## Crystals of three elements: calculated mean nearest-neighbour distance and transverse speed of sound

We calculated the mean nearest-neighbour distance and transverse speed of sound of 8 crystals of three elements with SevenNet-0, using SevenNet, and collect the results in the table below.

\begin{tabular}{lrr}
\hline
crystal & mean nearest-neighbour distance (Å) & transverse speed of sound (km/s) \\
\hline
ZnHgSe2 (P3m1) & 2.55 & 1.480 \\
Na3I2Cl (C2/c) & 3.02 & 1.617 \\
Ga5InAs6 (R3) & 2.51 & 2.184 \\
Mg2TeS (P3m1) & 2.58 & 2.291 \\
AlRu2Si (P4/mmm) & 2.55 & 2.890 \\
ScIn3O6 (R-3) & 2.13 & 3.011 \\
MgTa2O6 (P-42\_1m) & 1.94 & 3.253 \\
Al3InO6 (Pc) & 1.91 & 4.374 \\
\hline
\end{tabular}

In general, the mean nearest-neighbour distance decreases as the transverse speed of sound increases, so that a higher transverse speed of sound mostly goes with a smaller mean nearest-neighbour distance. Comparing Mg2TeS and ZnHgSe2 shows a deviation from this behaviour, since Mg2TeS combines a higher transverse speed of sound (2.291 km/s against 1.480 km/s) with a mean nearest-neighbour distance that is larger (2.58 Å against 2.55 Å).

A mean transverse speed of sound of 3.546 km/s is found for the 3 crystals that contain oxygen, and one of 2.092 km/s for all others. The transverse speed of sound ranges from 1.480 km/s for ZnHgSe2 to 4.374 km/s for Al3InO6.